# Calculated band gap, net spin moment per atom and work function of sheets that contain nickel

Here we have 8 sheets that contain nickel. For each one the table gives the band gap, net spin moment per atom and work function. These are calculated values, from rev-vdW-DF2 runs in VASP.

| crystal | form | band gap (eV) | net moment per atom (μB) | work function (eV) |
|---|---|---|---|---|
| CoNiI4 | single layer | 0.00 | 0.5 | 5.009 |
| CoNiBr4 | 2 layers | 0.00 | 0.8 | 6.027 |
| NiI2 | 4 layers | 0.00 | 0.7 | 5.273 |
| Fe2NiSe3 | single layer | 0.00 | 0.0 | 4.580 |
| NiSnP2Se6 | 2 layers | 0.00 | 0.2 | 5.113 |
| MnNiP2S6 | 2 layers | 0.00 | 0.7 | 5.365 |
| FeNiCl4 | 2 layers | 0.00 | 1.0 | 5.872 |
| FeNi2Br6 | single layer | 0.00 | 0.9 | 5.513 |

In this set, FeNiCl4 has the largest net spin moment per atom: 1.0 μB. Fe2NiSe3 lies at the other end, with 0.0 μB. The work function and the net spin moment per atom tend to rise together in this table. A crystal with a larger work function will most often have a larger net spin moment per atom. A few may break the pattern. Not every pair follows the trend. For CoNiBr4 the work function is 6.027 eV and the net spin moment per atom is 0.8 μB. For FeNiCl4 they are 5.872 eV and 1.0 μB. So CoNiBr4 has the larger work function, but its net spin moment per atom is smaller.